## Longitudinal speed of sound and elastic constant C13 of crystals that contain aluminium

Listed below are 11 crystals that contain aluminium together with their longitudinal speed of sound and elastic constant C13. These values were obtained from calculations with MACE-MPA-0+D3(BJ) performed in MACE 0.3.16.

```
crystal              longitudinal speed of sound (km/s)  C13 (GPa)
AlCd2AgTe4 (I-42m)                                 3.23      37.70
AlGaIn2Se6 (P-6m2)                                 4.03      40.19
AlGaSe3 (R32)                                      4.55      47.19
AlFeBi2O6 (R3)                                     4.72      44.72
Al3GaSe6 (R3)                                      4.80      45.84
GaAlAs2 (P-4m2)                                    5.35      65.80
AlInCu2O4 (P-3m1)                                  5.79      95.97
Al2GaInS6 (R3)                                     6.13      59.34
ScAl2Ga2In3O12 (R3)                                6.88      96.54
Y2AlGa2N5 (R-3m)                                   7.07     102.83
Al2PN (P3m1)                                       8.14      91.98
```

On the whole, the elastic constant C13 increased with the longitudinal speed of sound, so that crystals with a higher longitudinal speed of sound mostly had a higher elastic constant C13. This did not hold for Al2PN and ScAl2Ga2In3O12. The longitudinal speed of sound of Al2PN, 8.14 km/s, exceeded that of ScAl2Ga2In3O12, 6.88 km/s, but the elastic constant C13 of Al2PN was lower, at 91.98 GPa against 96.54 GPa. The elastic constant C13 ranged from 37.70 GPa for AlCd2AgTe4 to 102.83 GPa for Y2AlGa2N5.